# Distance to the site's neighbours, change in volume per atom and substitution energy of point defects in crystals that contain zinc, calculated values

For 16 point defects in crystals that contain zinc, we calculated the distance to the site's neighbours, change in volume per atom and substitution energy with PBEsol, using GPAW. The results are given below.

```
crystal      crystal structure                                                             defect  mean distance to neighbours (Å)  change in volume (%)  substitution energy (eV)
Li2ZnGe                  F-43m                                         In-doped, cell of 32 atoms                             2.79                   4.1                      1.06
Zn3CdTe2Se2                 Pm                                         In-doped, cell of 32 atoms                             2.80                   2.3                      1.16
ZnCdTe2                    R3m                                         Sb-doped, cell of 28 atoms                             3.04                   2.2                      2.13
ZnS                        R3m  Br-doped, −1% biaxial strain in the (111) plane, cell of 32 atoms                             2.61                   2.0                      2.14
MgZn2                 P6_3/mmc                                         Pb-doped, cell of 36 atoms                             3.11                   2.0                      1.07
MgZn5O6                   P3m1                                          F-doped, cell of 36 atoms                             2.17                   1.7                      0.26
Cu2ZnSnS4                I-42m                                         Bi-doped, cell of 32 atoms                             2.62                   1.4                      1.14
ZnSiH2O4                    Pm                                         Al-doped, cell of 32 atoms                             1.93                   0.6                      0.47
ZnSiAsP                     Cc                                         Ge-doped, cell of 32 atoms                             2.38                   0.6                      0.30
MgZnO2                    P3m1                                         Fe-doped, cell of 36 atoms                             1.97                   0.3                      1.64
ZnSe2                     Pa-3                                         As-doped, cell of 24 atoms                             2.49                  −0.3                      0.79
Cu2ZnSnSe4               I-42m                                         Ni-doped, cell of 32 atoms                             2.31                  −0.5                      0.44
ZnCd3Se4                  P3m1                                         Ag-doped, cell of 32 atoms                             2.56                  −0.8                      1.60
Li3Zn                    Fm-3m                                         As-doped, cell of 32 atoms                             2.65                  −1.7                     −2.16
ZnCu2GeSe4                 I-4                                          B-doped, cell of 32 atoms                             2.12                  −2.0                      2.28
HfZn2              cubic Laves                                         Mn-doped, cell of 24 atoms                             2.95                  −2.9                      1.00
```

The substitution energy spans from −2.16 eV for As-doped Li3Zn to 2.28 eV for B-doped ZnCu2GeSe4. Ordering the crystals by substitution energy does not produce a recognizable trend in the change in volume per atom.